All values in the table were calculated with LDA in SIESTA 5.4.2 and give the density of states near the Fermi level and change in volume per atom of 13 point defects in crystals that contain molybdenum.

| crystal | crystal structure | defect | DOS within 0.4 eV of the Fermi level (states/eV per atom) | change in volume (%) |
|---|---|---|---|---|
| ZrHfMo4 | F-43m | 25% Cr | 0.665 | -4.74 |
| ZrMoS4 | P-6m2 | V-doped, cell of 24 atoms | 0.286 | -3.25 |
| Ta3MoSe8 | Cm | 12.5% P | 0.576 | -0.95 |
| WMoTe4 | P2_1/m | 6.25% Sb | 0.315 | -0.73 |
| ZrMo2 | cubic Laves | 12.5% Hf | 0.612 | -0.30 |
| Ta2Mo2TeS7 | Cm | 7.14% As | 0.481 | 0.29 |
| TaMoSe2S2 | P3m1 | As-doped, cell of 24 atoms | 0.381 | 0.50 |
| TaMoS4 | P-6m2 | 6.25% As, −1.2% biaxial strain in the (0001) plane | 0.372 | 0.89 |
| VMo3N4 | P-3m1 | 6.25% F, −1% biaxial strain in the (0001) plane | 0.452 | 1.17 |
| ReMo3 | P4/mmm | 16.7% Ta | 0.710 | 1.29 |
| GaMo2C | P6_3/mmc | 25% Sn, +1.2% biaxial strain in the (0001) plane | 0.587 | 1.77 |
| VW2MoS8 | Pmm2 | Sb-doped, cell of 24 atoms | 0.371 | 4.03 |
| ReMo3Se4S4 | Pm | 25% Br | 0.209 | 4.15 |

For these crystals, density of states near the Fermi level and change in volume per atom are not clearly related. The density of states near the Fermi level ranges from 0.209 states/eV per atom for ReMo3Se4S4 with 25% Br to 0.710 states/eV per atom for ReMo3 with 16.7% Ta. The 6 crystals that contain sulfur have a mean density of states near the Fermi level of 0.350 states/eV per atom, the others one of 0.560 states/eV per atom.